## Table of surface energy and mean nearest-neighbour distance for films that contain aluminium

The values in the following table are surface energy and mean nearest-neighbour distance for 17 films that contain aluminium, all computed with MACE-MPA-0+D3(BJ) in MACE.

```
crystal,crystal structure,film,surface energy (J/m²),mean nearest-neighbour distance (Å)
Al2PN(11-20),P3m1,8.6 Å,0.93,1.98
AlN(10-10),wurtzite,16.2 Å,2.49,1.86
Al4GaAs5(100),I-4,9.0 Å,1.33,2.48
ZnAl4As4Se(11-20),R3m,6.0 Å,0.83,2.41
ScAlCu2O4(010),C2/m,6.1 Å,1.25,1.85
Al2In2PN3(010),Cm,5.3 Å,1.44,1.97
AlAs(11-20),wurtzite,6.0 Å,0.82,2.43
TaAlN2O(010),Cc,12.2 Å,1.61,1.81
Al3SbAsP(010),Cm,4.1 Å,0.78,2.38
Al2GaN3(010),Imm2,14.1 Å,2.59,1.88
Al3As2P(010),Imm2,11.9 Å,0.87,2.38
Al3PN2(100),Imm2,10.0 Å,1.64,1.94
AlP(11-20),wurtzite,5.8 Å,1.03,2.32
AlGaInAs3(11-20),P3m1,6.1 Å,0.76,2.47
GaAlAs2(010),Cm,6.0 Å,0.79,2.44
Al4CO4(110),Cmc2_1,9.6 Å,2.19,1.78
Al2GaSb3(11-20),P3m1,8.7 Å,0.70,2.64
```

Crystals with a larger mean nearest-neighbour distance tend to have a lower surface energy, though not in every case. The tendency does not hold for Al4GaAs5(100) and Al3SbAsP(010). Although Al4GaAs5(100) has the larger mean nearest-neighbour distance, 2.48 Å compared with 2.38 Å, its surface energy of 1.33 J/m² is higher than the 0.78 J/m² of Al3SbAsP(010). Among the 6 crystals that contain nitrogen, the mean surface energy is 1.78 J/m², compared with 1.03 J/m² for the remaining ones.